# Table of effective hole mass and minimum direct gap for crystals of space group R3m

CP2K 2026.2 calculations with PBE gave the effective hole mass and minimum direct gap of the 13 crystals of space group R3m in the table. Structures were relaxed beforehand with LDA.

```
crystal      hole mass (mₑ)  minimum direct gap (eV)
ScZnAlO4                1.7                    3.420
TiSi3O8                 1.5                    4.433
Cs2In2Br3F3             1.3                    2.841
Y3GaInN5                0.7                    1.547
Si4SnC5                 0.6                    2.773
MgZn3CdS5               0.5                    1.822
MgZn4S5                 0.4                    2.356
Hf2AgIrSn2              0.4                    1.262
YSc2In2N5               0.4                    1.095
Al2AsP                  0.3                    2.224
Al5SbAs3P               0.3                    0.804
Al2Ga2In3P7             0.2                    1.059
Al2Ga3As2P3             0.2                    1.343
```

In this table, a larger minimum direct gap usually comes with a larger effective hole mass. An exception: MgZn4S5 has a larger minimum direct gap than Y3GaInN5 (2.356 eV against 1.547 eV), yet its effective hole mass is smaller (0.4 mₑ against 0.7 mₑ).